# Calculated surface energy, density of states near the Fermi level and mean nearest-neighbour distance of films with (110) faces that contain arsenic

The following table contains calculated values of the surface energy, density of states near the Fermi level and mean nearest-neighbour distance for 8 films with (110) faces that contain arsenic. The calculations were performed in the unnamed code with r2SCAN.

| crystal | crystal structure | film | surface energy (J/m²) | DOS within 0.2 eV of the Fermi level (states/eV per atom) | mean nearest-neighbour distance (Å) |
|---|---|---|---|---|---|
| Zr2AsN(110) | P4/mmm | 5.0 Å | 0.020 | 0.5 | 2.3017 |
| PdAsSe(110) | P2_13 | 12.9 Å | 0.754 | 0.4 | 2.4287 |
| MoAs2(110) | C2/m | 12.1 Å | 1.122 | 0.6 | 2.5328 |
| Sc5As4Se(110) | I4/m | 6.0 Å | 1.260 | 0.4 | 2.6087 |
| Sc6As2S(110) | C2/m | 7.0 Å | 1.484 | 1.4 | 2.6159 |
| Sc2Ta2GaAs(110) | F222 | 4.5 Å | 1.687 | 0.7 | 2.7041 |
| InAs(110) | rock salt | 8.0 Å | 0.546 | 0.3 | 2.7116 |
| LaAs(110) | rock salt | 6.6 Å | 1.305 | 0.5 | 3.0398 |

In general, crystals with a higher density of states near the Fermi level also have a higher surface energy, although the relation is not strict. One exception is Zr2AsN(110), compared with PdAsSe(110). Although the density of states near the Fermi level of Zr2AsN(110) is higher (0.5 states/eV per atom against 0.4 states/eV per atom), its surface energy (0.020 J/m²) is lower than that of PdAsSe(110) (0.754 J/m²). A mean density of states near the Fermi level of 0.8 states/eV per atom is obtained for the 3 crystals that contain scandium, against 0.5 states/eV per atom for all others.